## Results for crystals with the Heusler structure that contain tin: formation energy, volume per atom, maximum zone-centre phonon frequency without LO shift and minimum optical phonon frequency

For 15 crystals with the Heusler structure that contain tin, the table gives the formation energy, volume per atom, maximum zone-centre phonon frequency without LO shift and minimum optical phonon frequency as calculated with SevenNet-l3i5 in SevenNet 0.13.0.

\begin{tabular}{lrrrr}
\hline
crystal & formation energy (eV/atom) & volume per atom (Å³) & max. phonon at Γ, no LO shift (cm⁻¹) & min. optical phonon at Γ (cm⁻¹) \\
\hline
Cu2PdSn & -0.1492 & 15.10 & 161 & 78.6 \\
MnAg2Sn & 0.1189 & 18.79 & 125 & 62.8 \\
Ni2AuSn & -0.1127 & 14.86 & 177 & 102.0 \\
Ag2PdSn & -0.0842 & 18.33 & 134 & 84.3 \\
CuAg2Sn & 0.1003 & 18.16 & 119 & 85.1 \\
Cu2AuSn & 0.0039 & 16.19 & 135 & 70.2 \\
Ni2ReSn & 0.2513 & 14.13 & 178 & 114.8 \\
Ni2RuSn & -0.0099 & 13.82 & 179 & 118.6 \\
FeRu2Sn & 0.0301 & 14.76 & 214 & 125.8 \\
Ni2WSn & 0.1229 & 14.19 & 166 & 105.0 \\
Ni2PdSn & -0.2305 & 14.17 & 200 & 132.4 \\
Ni2AgSn & -0.0635 & 14.88 & 185 & 121.9 \\
Cu2AgSn & 0.0471 & 16.20 & 143 & 85.9 \\
AuPt2Sn & -0.2523 & 17.74 & 124 & 91.4 \\
CoRu2Sn & 0.1139 & 14.66 & 212 & 114.4 \\
\hline
\end{tabular}

Of the crystals listed, MnAg2Sn has the largest volume per atom, at 18.79 Å³, and Ni2RuSn the smallest volume per atom, at 13.82 Å³. As a tendency, crystals whose volume per atom is larger have a lower maximum zone-centre phonon frequency without LO shift. A counterexample is FeRu2Sn, whose volume per atom of 14.76 Å³ is larger than the 14.13 Å³ of Ni2ReSn, while its maximum zone-centre phonon frequency without LO shift, 214 cm⁻¹, is higher than the 178 cm⁻¹ found for Ni2ReSn. For the 6 crystals that contain nickel, the volume per atom averages 14.34 Å³. The remaining crystals average 16.66 Å³.